## Formation energy, volume per atom and density for a set of crystals that contain hafnium

For 10 crystals that contain hafnium, we calculated the formation energy, volume per atom and density with PBE, using GPAW, and collect the results in the following table. The mean atomic mass in the table is not a result of the calculations. It follows directly from the chemical formula.

| crystal | formation energy (eV/atom) | mean atomic mass (u) | volume per atom (Å³) | density (g/cm³) |
|---|---|---|---|---|
| Mg4HfSiO8 (C2/m) | -2.77 | 31 | 11.0 | 4.6 |
| HfMn4Al8 (I4/mmm) | -0.33 | 47 | 14.2 | 5.5 |
| HfTiCo3Si3Ge (Pm) | -0.46 | 62 | 13.7 | 7.5 |
| ZrHfCo4Si4 (C2/m) | -0.77 | 62 | 13.5 | 7.6 |
| SrZrHfPbO6 (I-4) | -2.90 | 66 | 14.2 | 7.7 |
| HfO2 (I4_1/amd) | -3.47 | 70 | 14.4 | 8.1 |
| Hf2AlGa (Cmmm) | -0.36 | 113 | 18.7 | 10.0 |
| Hf3Ge2 (P4/mbm) | -0.69 | 136 | 19.1 | 11.9 |
| HfRh3Ir3As4 (Amm2) | -0.34 | 124 | 15.9 | 12.9 |
| HfTa4NbC6 (Cmmm) | -0.71 | 89 | 11.4 | 12.9 |

At the two ends of the range in volume per atom are Hf3Ge2, with 19.1 Å³, and Mg4HfSiO8, with 11.0 Å³. Looking down the table, one sees that the volume per atom mostly follows the mean atomic mass: crystals with a higher mean atomic mass usually have a larger volume per atom. A comparison of HfTa4NbC6 with HfMn4Al8 runs against this tendency: HfTa4NbC6 has a higher mean atomic mass (89 u against 47 u), and yet its volume per atom, 11.4 Å³, is smaller than the 14.2 Å³ of HfMn4Al8. Whether all of these crystals can be made is not something these calculations show, and some exist only on paper.